### Computed heat capacity at 300 K, minimum optical phonon frequency, elastic constant C44 and Grüneisen parameter across a set of crystals of space group Fm-3m

The table below lists the heat capacity at 300 K, minimum optical phonon frequency, elastic constant C44 and Grüneisen parameter of 10 crystals of space group Fm-3m, all calculated with PBEsol in Quantum ESPRESSO.

```
crystal   isobaric heat capacity at 300 K (J/(K·mol of atoms))  min. optical phonon at Γ (cm⁻¹)  C44 (GPa)  Grüneisen parameter at 300 K
Mg2FeH6                                                     12                           219.68         63                          1.64
Sr2FeH6                                                     12                           140.33         30                          1.32
Ca2RuH6                                                     12                           187.74         40                          1.42
Sr2RuH6                                                     13                           134.91         29                          1.39
Ba2RuH6                                                     13                            99.13         17                          1.35
Mg2RuH6                                                     13                           180.62         56                          1.90
Sr2VAlO6                                                    20                           104.15        139                          1.85
Ba2MgWO6                                                    20                           118.60         94                          1.69
Cs2NaYF6                                                    24                            61.10         19                          1.66
AlCu3                                                       24                           165.14        119                          2.43
```

Of all entries, Ba2RuH6 has the lowest elastic constant C44 at 17 GPa, whereas Sr2VAlO6 reaches 139 GPa, the highest elastic constant C44 listed. Moving to entries with a higher elastic constant C44, one usually finds that the Grüneisen parameter is larger as well. This does not hold for Sr2FeH6 compared with Cs2NaYF6. With a higher elastic constant C44, 30 GPa versus 19 GPa, Sr2FeH6 nonetheless has a smaller Grüneisen parameter, 1.32 versus 1.66. Each step down the group in Mg2RuH6 56 GPa, Ca2RuH6 40 GPa, Sr2RuH6 29 GPa, Ba2RuH6 17 GPa is accompanied by a decrease in the elastic constant C44. Averaged over the 6 entries that contain hydrogen, the elastic constant C44 is 39 GPa, whereas the remaining crystals average 93 GPa.